**Computed mean nearest-neighbour distance, effective electron mass and minimum direct gap for a set of crystals that contain aluminium**

This table contains 10 crystals that contain aluminium. Their mean nearest-neighbour distance, effective electron mass and minimum direct gap were not taken from experiment but calculated with AM05 in VASP 6.6.1. Unlike the other columns, the mean atomic mass is determined by the composition alone and does not come from the calculations.

| crystal | structure | mean nearest-neighbour distance (Å) | electron mass (mₑ) | minimum direct gap (eV) | mean atomic mass (u) |
|---|---|---|---|---|---|
| LaYAl2O6 | Imm2 | 1.9798 | 0.80 | 4.15 | 37.8 |
| Sc2AlN3 | P3m1 | 1.9919 | 1.53 | 2.84 | 26.5 |
| ScAlInN3 | P3m1 | 2.1698 | 0.52 | 2.18 | 38.1 |
| YV2AlO8 | I-4 | 1.8027 | 3.26 | 2.03 | 28.8 |
| YAlInN3 | P3m1 | 2.2336 | 0.43 | 1.91 | 45.5 |
| AlB2PN2 | I-4m2 | 1.7643 | 0.33 | 1.09 | 17.9 |
| AlGaIn2N4 | Cm | 1.9635 | 0.10 | 0.60 | 47.8 |
| Al2GaSb2As | P3m1 | 2.5614 | 0.10 | 0.41 | 73.7 |
| AlGaAu2S4 | I-4 | 2.3280 | 0.09 | 0.38 | 77.4 |
| AlIn2N3 | P3m1 | 2.0175 | 0.07 | 0.38 | 49.8 |

At the upper end of the range of mean nearest-neighbour distance lies Al2GaSb2As with 2.5614 Å. At the lower end lies AlB2PN2 with 1.7643 Å. In general, a larger mean nearest-neighbour distance goes with a higher mean atomic mass in this table, although the relation does not hold for every pair.

An exception to this tendency is Sc2AlN3: its mean nearest-neighbour distance is larger than that of AlGaIn2N4 (1.9919 Å against 1.9635 Å), yet its mean atomic mass is lower (26.5 u against 47.8 u). A further exception is found for YAlInN3 and AlIn2N3: the mean nearest-neighbour distance of YAlInN3 is larger (2.2336 Å against 2.0175 Å), yet its mean atomic mass is lower (45.5 u against 49.8 u).